### Films with (010) faces: mean nearest-neighbour distance and work function

All values in this table were calculated with PBEsol, using the unnamed code. It covers the mean nearest-neighbour distance and work function of 15 films with (010) faces.

| crystal | crystal structure | film | mean nearest-neighbour distance (Å) | work function (eV) |
|---|---|---|---|---|
| LiTi2O4(010) | Imm2 | 8.0 Å | 1.901 | 3.1 |
| Zr2HfN3(010) | C2/m | 14.4 Å | 2.203 | 3.2 |
| NaLiGa8(010) | C2/m | 6.3 Å | 2.636 | 4.0 |
| ZrHfSi2(010) | P2_1/m | 3.8 Å | 2.556 | 4.0 |
| AuSn4(010) | Ccce | 17.6 Å | 2.837 | 4.1 |
| Li3ZnGa2(010) | – | 9 Å, Zn at the surface | 2.624 | 4.2 |
| GaInSb2(010) | Cm | 8.6 Å | 2.783 | 4.4 |
| Cu3AuSn4(010) | C2/m | 6.3 Å | 2.588 | 4.4 |
| CoNiSiGe(010) | Pmc2_1 | 17.3 Å | 2.265 | 4.4 |
| ZrHfCo4Si4(010) | C2/m | 7.4 Å | 2.315 | 4.6 |
| Ni4SiGe(010) | Pmn2_1 | 10.0 Å | 2.305 | 4.7 |
| CoTe2(010) | Pnnm | 9.3 Å | 2.471 | 4.8 |
| Al2Ru(010) | Fddd | 10.0 Å | 2.550 | 4.8 |
| NiPdSi2(010) | Pmn2_1 | 21.5 Å | 2.331 | 4.8 |
| AgAu2Pt3(010) | Amm2 | 6.9 Å | 2.653 | 5.0 |

No clear relation between the mean nearest-neighbour distance and the work function was found in this table. A mean work function of 3.8 eV was found for the 3 crystals that contain lithium, compared with 4.4 eV for the remainder.